## Table of lattice parameter c, formation energy and band gap for crystals of space group C2

The following table contains the lattice parameter c, formation energy and band gap of 8 crystals of space group C2. These values were obtained by calculation with rVV10, run in the unnamed code.

| crystal | c (Å) | formation energy (eV/atom) | band gap (eV) |
|---|---|---|---|
| TeSe11 | 5.2541 | 0.002 | 0.47 |
| ZrHf2Te2Se2S2 | 6.5042 | -1.243 | 0.18 |
| Hf3Te2Se2S2 | 6.5161 | -1.230 | 0.25 |
| VCoP2S6 | 6.6294 | -0.477 | 0.00 |
| BiTeS2 | 7.0207 | -0.235 | 0.32 |
| NbBr2O | 7.1156 | -1.849 | 0.79 |
| TeSe | 7.5557 | -0.018 | 0.27 |
| Te5Se | 7.7053 | -0.002 | 0.19 |

No crystal in the table exceeded TeSe11 in formation energy (0.002 eV/atom), and none fell below NbBr2O (-1.849 eV/atom). Knowing the formation energy of a crystal in this table gave little indication of its lattice parameter c. Calculations of this type could not tell whether each of the crystals was possible to make, and a number of them existed only on paper.